Table of band gap and maximum atomic spin moment for crystals that contain oxygen

The values below were calculated, not measured. They cover band gap and maximum atomic spin moment for 9 crystals that contain oxygen and were obtained with r2SCANh in VASP. Before these calculations, the structures had been relaxed with PBEsol.

```
crystal	band gap (eV)	max. spin moment of an atom (μB)
Li4TaCo3O8 (R-3m)	0.354	2.84
TiMn2MoO7 (Cm)	1.363	4.47
Mn2MoGeO7 (Cm)	1.499	4.49
FeHO2 (C2/c)	2.496	4.13
Ti2ZnNiO6 (R3)	3.753	1.69
Ti2CdNiO6 (R3)	3.930	1.71
NiO (R-3m)	3.962	1.62
LaGdAs2O8 (I-4m2)	5.371	6.78
GdLuO3 (P3m1)	5.526	6.78
```

In this set, maximum atomic spin moment and band gap appeared unrelated.